Films that contain aluminium: mean nearest-neighbour distance and band gap

Listed below are the mean nearest-neighbour distance and band gap of 14 films that contain aluminium. All values were obtained from optB88-vdW calculations in CP2K 2026.2.

| crystal | crystal structure | film | mean nearest-neighbour distance (Å) | band gap (eV) |
|---|---|---|---|---|
| Al2CuAgPt(001) | – | 9 Å, Pt at the surface | 2.51 | 0.0 |
| Al2NiCuAg(001) | – | 9 Å, Ni at the surface | 2.41 | 0.0 |
| Y2ScAlO6(11-20) | – | 8 Å, O at the surface | 1.97 | 3.6 |
| AlInSbN(11-20) | P3m1 | 5.8 Å | 2.12 | 0.0 |
| Al2CuAg2(001) | – | 9 Å, Ag at the surface | 2.63 | 0.0 |
| Al4SbAs2P(010) | Cm | 4.1 Å | 2.40 | 2.0 |
| AlGaAsN(11-20) | P3m1 | 3.6 Å | 1.97 | 2.1 |
| InAlSb2(11-20) | P3m1 | 8.9 Å | 2.74 | 1.0 |
| Y6Sc3Al3Se4O14(11-20) | – | 8 Å, Se at the surface | 2.05 | 2.4 |
| Y6Sc3Al3S4O14(11-20) | – | 8 Å, S at the surface | 2.03 | 3.0 |
| AlCu2Sn(10-10) | – | 7 Å, Al at the surface | 2.51 | 0.0 |
| Al2CuAgAu(001) | – | 9 Å, Au at the surface | 2.55 | 0.0 |
| AlNi(110) | CsCl type | 16.4 Å | 2.48 | 0.0 |
| Al2Cu(101) | I4/mcm | 9.4 Å | 2.53 | 0.0 |

The band gap tends to decrease as the mean nearest-neighbour distance increases: crystals whose mean nearest-neighbour distance is larger mostly have a smaller band gap. An exception is InAlSb2(11-20): its mean nearest-neighbour distance is larger than that of Al2CuAgPt(001) (2.74 Å against 2.51 Å), yet its band gap is larger (1.0 eV against 0.0 eV). With mean nearest-neighbour distance values of 2.41 Å and 2.40 Å, Al2NiCuAg(001) and Al4SbAs2P(010) are nearly identical in this respect, yet their band gap values, 0.0 eV and 2.0 eV, differ clearly.